Computed band gap on the k-point mesh and net spin moment per atom of selected crystals that contain barium

The following table gives calculated band gap on the k-point mesh and net spin moment per atom for 12 crystals that contain barium. The calculations used PBE+U and were carried out with VASP. Zero stands for any gap under 0.1 eV.

```
crystal,gap on the k-point mesh (eV),net moment per atom (μB)
BaCoC2O6 (C2/m),2.77,0.0
BaLiVF6 (P-31c),2.61,0.2
BaCrInO4 (P-6),2.17,0.1
BaYMnO4 (Pnma),1.76,0.0
Ba4Zr3VO12 (P4/mmm),1.12,0.1
Ba3Eu2Nb4O15 (P-3m1),0.85,0.6
Ba5CoPb3O12 (Cm),0.48,0.1
Ba3FeIr2O9 (P6_3/mmc),0.00,0.0
BaGdAl3Au (Fddd),0.00,0.0
Ba3Mn3B2O12 (P-62m),0.00,0.5
Ba4NbNiO8 (Cmmm),0.00,0.1
Ba2MnAlO5 (Imma),0.00,0.4
```

The values of the net spin moment per atom and of the band gap on the k-point mesh appear unrelated across these crystals.